# Worked example: the lattice parameter a and density of crystals with the bcc structure

For 11 crystals with the bcc structure, the lattice parameter a and density were computed with revPBE. The program used was VASP. The table summarises the results.

| crystal | a (Å) | density (g/cm³) |
|---|---|---|
| Pb | 4.03 | 10.55 |
| Se | 3.46 | 6.33 |
| As | 3.38 | 6.44 |
| Ta | 3.34 | 16.24 |
| Ag | 3.34 | 9.66 |
| Al | 3.25 | 2.61 |
| Pt | 3.18 | 20.11 |
| Pd | 3.16 | 11.19 |
| P | 3.06 | 3.60 |
| Cu | 2.91 | 8.52 |
| C | 2.38 | 2.96 |

If we compare density and lattice parameter a, no consistent pattern emerges in this set. Of the crystals in the table, Pb has the largest lattice parameter a, 4.03 Å, and C has the smallest, 2.38 Å.